## Crystals that contain yttrium and their effective hole mass, minimum direct gap and effective electron mass

We calculated the effective hole mass, minimum direct gap and effective electron mass of 11 crystals that contain yttrium with PBEsol, using CP2K, and the results are listed below. The crystal structures had been relaxed with PBE before these calculations. The mean atomic mass column is not computed by the method. It is fixed by the formula of each crystal.

| crystal | structure | hole mass (mₑ) | mean atomic mass (u) | minimum direct gap (eV) | electron mass (mₑ) |
|---|---|---|---|---|---|
| Y2ScAlN4 | P-42m | 1.2 | 38 | 0.8 | 0.327 |
| Y2SO2 | P-3m1 | 1.0 | 48 | 3.2 | 0.645 |
| LaYAl2O6 | I-42m | 1.0 | 38 | 3.5 | 0.583 |
| LuYTa2O8 | P2 | 2.8 | 63 | 4.4 | 1.999 |
| YSc3Al2N6 | C2 | 0.4 | 30 | 1.3 | 0.295 |
| LaYSc2O6 | R32 | 0.8 | 41 | 3.9 | 0.788 |
| Y2Sc3GaN6 | Cm | 0.5 | 39 | 0.7 | 0.253 |
| LuYAl2O6 | P4/mmm | 0.7 | 41 | 3.5 | 0.442 |
| YAl3B2N6 | P3m1 | 0.8 | 23 | 2.5 | 1.480 |
| YSc2InN4 | R3m | 0.4 | 44 | 1.5 | 0.401 |
| YSc2AlN4 | I-4m2 | 0.3 | 33 | 0.3 | 0.211 |

The largest effective hole mass in the table belongs to LuYTa2O8 (2.8 mₑ). The smallest effective hole mass belongs to YSc2AlN4 (0.3 mₑ). Crystals with a larger effective electron mass tend to have a larger effective hole mass as well, though not in every case. The tendency does not hold for LaYSc2O6 and Y2ScAlN4. The effective electron mass of LaYSc2O6 is 0.788 mₑ and that of Y2ScAlN4 is 0.327 mₑ, but the effective hole mass of LaYSc2O6 (0.8 mₑ) is smaller than that of Y2ScAlN4 (1.2 mₑ). Likewise, YAl3B2N6 and Y2SO2 do not follow the pattern. Although the effective electron mass of YAl3B2N6 (1.480 mₑ) is larger than that of Y2SO2 (0.645 mₑ), the effective hole mass of YAl3B2N6 (0.8 mₑ) is smaller than that of Y2SO2 (1.0 mₑ). Taking only the 5 crystals that contain oxygen, the mean effective hole mass comes to 1.3 mₑ. The rest of the table gives 0.6 mₑ.